### Crystals that contain nitrogen and their Debye temperature and volume per atom

The Debye temperature and volume per atom in this table came from AM05 calculations run in SIESTA 5.4.2, one for each of the 17 crystals that contain nitrogen.

| crystal | structure | elastic Debye temperature (K) | volume per atom (Å³) |
|---|---|---|---|
| Cd2NF | R-3m | 288.8 | 14.4 |
| InN | wurtzite | 357.8 | 15.8 |
| InN | zinc blende | 358.4 | 15.9 |
| Y3InN | Pm-3m | 397.3 | 21.8 |
| MgSnN2 | R3m | 441.7 | 14.5 |
| InN | rock salt | 493.8 | 12.8 |
| HfN | rock salt | 508.4 | 11.4 |
| NbN | rock salt | 615.3 | 10.5 |
| ScGaN2 | R-3m | 675.3 | 10.4 |
| ZrN | rock salt | 682.5 | 11.8 |
| WN2 | P6_3/mmc | 684.6 | 9.4 |
| VN | rock salt | 845.6 | 8.5 |
| MoN2 | P6_3/mmc | 853.5 | 9.3 |
| ScN | rock salt | 904.1 | 11.2 |
| AlN | wurtzite | 915.1 | 10.5 |
| TiN | rock salt | 949.7 | 9.4 |
| ScAlN2 | R-3m | 962.6 | 9.8 |

For Debye temperature, the range ran from 288.8 K for Cd2NF up to 962.6 K for ScAlN2. Crystals whose Debye temperature was higher usually had a volume per atom that was smaller, with some exceptions. An exception we marked was AlN. Its Debye temperature of 915.1 K was higher than the 684.6 K of WN2, but its volume per atom of 10.5 Å³ came out larger than the 9.4 Å³ of WN2. When we split the table, the 4 crystals that contain indium averaged a Debye temperature of 401.8 K and the rest one of 717.5 K. Swapping one element for the next one down its group, as in TiN 949.7 K, ZrN 682.5 K, HfN 508.4 K, lowered the Debye temperature at each step.